## Fermi velocity and net spin moment per atom calculated for crystals with the half-Heusler structure

For 11 crystals with the half-Heusler structure, we calculated the Fermi velocity and net spin moment per atom with PBE, using SIESTA. The results are collected in the table below. The crystal structures had been relaxed with PBEsol before these calculations.

| crystal | mean Fermi velocity (×10⁵ m/s) | net moment per atom (μB) |
|---|---|---|
| MnNiSb | 8.3 | 1.33 |
| MnPdSb | 8.0 | 1.35 |
| MnPtSb | 7.8 | 1.34 |
| AlCoCu | 2.7 | 0.21 |
| NbCoSb | 2.4 | 0.55 |
| CoCuPt | 2.2 | 0.75 |
| NiCuPt | 1.7 | 0.32 |
| VNiP | 1.7 | 0.62 |
| VNiSi | 1.4 | 0.30 |
| ZrCoSb | 1.3 | 0.00 |
| TiCoSb | 1.3 | 0.07 |

The values of the net spin moment per atom span a range between ZrCoSb, at 0.00 μB, and MnPdSb, at 1.35 μB. In general, the Fermi velocity is higher where the net spin moment per atom is larger, with some exceptions. Compared with AlCoCu, VNiP has a larger net spin moment per atom (0.62 μB versus 0.21 μB) but a Fermi velocity that is lower (1.7 ×10⁵ m/s versus 2.7 ×10⁵ m/s), contrary to the general tendency. A mean net spin moment per atom of 1.34 μB is found for the 3 crystals that contain manganese, compared with 0.35 μB for the rest. For MnNiSb 1.33 μB, MnPdSb 1.35 μB, MnPtSb 1.34 μB, which varies one element down a group of the periodic table, the net spin moment per atom rises at some steps and falls at others.